This table brings together 20 crystals of four elements and reports their formation energies, which we compute with PBEsol in VASP. Unlike the other columns, the mean atomic mass needs no calculation, since the formula fixes it.

| crystal | structure | mean atomic mass (u) | formation energy (eV/atom) |
|---|---|---|---|
| Si2GeSnO8 | P-4m2 | 31.29 | -2.12 |
| Li3In2CoO6 | C2/m | 33.78 | -1.69 |
| Zn3CdS2O2 | Amm2 | 50.58 | -1.00 |
| HfTi2NbN4 | P4mm | 52.89 | -1.76 |
| Cs2SrSiO4 | P-3m1 | 55.69 | -1.52 |
| Li2Sc2TeSe3 | R3m | 58.54 | -1.20 |
| SrCaPBr | P4/mmm | 59.64 | -1.49 |
| Cs2LiInCl6 | Fm-3m | 60.03 | -1.72 |
| La2ZrFeS6 | Fm-3m | 61.72 | -1.47 |
| Hf4Ti2CN5 | P-3m1 | 74.31 | -1.68 |
| Sr6GeSnO2 | Imm2 | 74.91 | -1.53 |
| SiGe10Sn4C | Pm | 77.58 | 0.24 |
| Ti2Nb2CoRu3 | Fmmm | 80.46 | -0.39 |
| Pd4Te3SeS4 | P1 | 84.64 | -0.28 |
| Mn2CoAuGe2 | P-6m2 | 85.17 | 0.04 |
| Cs2LiSbBr6 | P4/mmm | 87.39 | -1.41 |
| HfTa2SnS4 | P-6m2 | 98.42 | -0.90 |
| AlIn4Sb4P | P4mm | 100.43 | 0.11 |
| TaCo3Ir3Mo | Amm2 | 128.79 | -0.33 |
| Pb5TeSe2S2 | Amm2 | 138.57 | -0.47 |

The formation energy and the mean atomic mass mostly rise together in this table. Zn3CdS2O2 and Hf4Ti2CN5 run against this trend: Zn3CdS2O2 has the higher formation energy (-1.00 eV/atom against -1.68 eV/atom), yet its mean atomic mass is lower, 50.58 u against 74.31 u. At the top of the range in formation energy stands SiGe10Sn4C with 0.24 eV/atom. At the bottom stands Si2GeSnO8 with -2.12 eV/atom. Averaged over the 5 crystals that contain oxygen, the formation energy comes to -1.57 eV/atom, compared with -0.85 eV/atom for the rest.